Ionisation energy and maximum atomic spin moment for a set of sheets that contain manganese

The table lists the ionisation energy and maximum atomic spin moment of 9 sheets that contain manganese. All values were calculated with LDA in GPAW. The structures used here had first been relaxed with rev-vdW-DF2.

| crystal | form | ionisation energy (eV) | max. spin moment of an atom (μB) |
|---|---|---|---|
| TiMnI6 | single layer | 5.66 | 4.061 |
| MnPtS4 | single layer | 6.28 | 2.814 |
| MnCl2 | 3 layers | 6.31 | 4.301 |
| MnZnBr4 | single layer | 6.03 | 4.258 |
| MnGeCl6 | single layer | 6.08 | 4.276 |
| MnSnP2S6 | 2 layers | 5.59 | 4.057 |
| MnI2 | 3 layers | 5.47 | 4.217 |
| MnCdCl4 | single layer | 6.46 | 4.352 |
| MnH2O2 | 3 layers | 1.97 | 4.368 |

At the two ends of the range of ionisation energy stood MnCdCl4 with 6.46 eV and MnH2O2 with 1.97 eV. The table showed no evident trend linking the ionisation energy to the maximum atomic spin moment. MnPtS4 and MnCl2 showed that a similar ionisation energy (6.28 eV against 6.31 eV) need not mean a similar maximum atomic spin moment: they had 2.814 μB and 4.301 μB.